## Ionisation energy, mean nearest-neighbour distance and surface energy of films with (0001) faces

We collect here the ionisation energy, mean nearest-neighbour distance and surface energy of 8 films with (0001) faces. PBEsol calculations in GPAW provide every value.

```
crystal         crystal structure    film  ionisation energy (eV)  mean nearest-neighbour distance (Å)  surface energy (J/m²)
Na3Bi(0001)              P6_3/mmc  19.3 Å                    2.84                                 3.15                   0.27
Bi(0001)                     R-3m   3.9 Å                    4.71                                 3.07                   0.24
SrCd2As2(0001)              P-3m1   7.3 Å                    4.25                                 2.73                   0.52
In2S3(0001)                  R-3c   8.8 Å                    6.84                                 2.57                   0.10
ScInO3(0001)                  R-3   9.6 Å                    6.50                                 2.06                   1.23
ZnSnO3(0001)                  R-3  18.7 Å                    6.93                                 2.00                   0.47
Al2O3(0001)                  R-3c   4.3 Å                    5.59                                 1.75                   1.92
SiO2(0001)                 P3_121   9.1 Å                    8.40                                 1.60                   2.34
```

The mean nearest-neighbour distance and the surface energy mostly move in opposite directions in this table. Na3Bi(0001) and In2S3(0001) run against this trend: Na3Bi(0001) has the larger mean nearest-neighbour distance (3.15 Å against 2.57 Å), yet its surface energy is higher, 0.27 J/m² against 0.10 J/m².